# Crystals that contain tin: formation energy and Debye temperature

This section reports formation energy and Debye temperature of 14 crystals that contain tin, computed with MACE-MPA-0 in MACE.

```json
[
  {"crystal": "BaSrHfSnO6", "structure": "P4mm", "formation energy (eV/atom)": -2.934, "elastic Debye temperature (K)": 481.1},
  {"crystal": "Ti3SnO8", "structure": "C222", "formation energy (eV/atom)": -2.822, "elastic Debye temperature (K)": 499.5},
  {"crystal": "Ba2TiSnO6", "structure": "Fm-3m", "formation energy (eV/atom)": -2.776, "elastic Debye temperature (K)": 520.8},
  {"crystal": "Ba3TiSn2O9", "structure": "P4/mmm", "formation energy (eV/atom)": -2.615, "elastic Debye temperature (K)": 497.4},
  {"crystal": "HfGe2SnO8", "structure": "I-4m2", "formation energy (eV/atom)": -2.205, "elastic Debye temperature (K)": 490.1},
  {"crystal": "Na4TiSnO6", "structure": "C2", "formation energy (eV/atom)": -2.181, "elastic Debye temperature (K)": 518.5},
  {"crystal": "Y4Pt4GeSn3", "structure": "P-43m", "formation energy (eV/atom)": -1.000, "elastic Debye temperature (K)": 168.8},
  {"crystal": "NiPd5Sn8", "structure": "P1", "formation energy (eV/atom)": -0.430, "elastic Debye temperature (K)": 224.2},
  {"crystal": "NiPd2Sn4", "structure": "Cm", "formation energy (eV/atom)": -0.384, "elastic Debye temperature (K)": 235.1},
  {"crystal": "HfSn3Te8", "structure": "R-3m", "formation energy (eV/atom)": -0.323, "elastic Debye temperature (K)": 133.5},
  {"crystal": "Ni3AuSn2", "structure": "P-3m1", "formation energy (eV/atom)": -0.126, "elastic Debye temperature (K)": 228.3},
  {"crystal": "Ni3Ag3Sn2", "structure": "P-4m2", "formation energy (eV/atom)": 0.005, "elastic Debye temperature (K)": 213.8},
  {"crystal": "Ge7Sn2Pb3", "structure": "P3m1", "formation energy (eV/atom)": 0.166, "elastic Debye temperature (K)": 156.7},
  {"crystal": "Os4GeSn3", "structure": "R3", "formation energy (eV/atom)": 0.307, "elastic Debye temperature (K)": 295.2}
]
```

In this table the formation energy is highest for Os4GeSn3 and lowest for BaSrHfSnO6, with values of 0.307 eV/atom and −2.934 eV/atom. The Debye temperature and the formation energy broadly move in opposite directions: a higher Debye temperature usually comes with a lower formation energy.

A counterexample is Os4GeSn3 against Y4Pt4GeSn3: its Debye temperature is higher (295.2 K against 168.8 K), but its formation energy of 0.307 eV/atom is higher than the −1.000 eV/atom of Y4Pt4GeSn3. One more exception is given by Na4TiSnO6 and BaSrHfSnO6. Although the Debye temperature of Na4TiSnO6 is higher (518.5 K compared with 481.1 K), the formation energy of Na4TiSnO6 is higher (−2.181 eV/atom compared with −2.934 eV/atom). Averaged over the 6 crystals that contain oxygen, the formation energy is −2.589 eV/atom, against −0.223 eV/atom for the remaining crystals.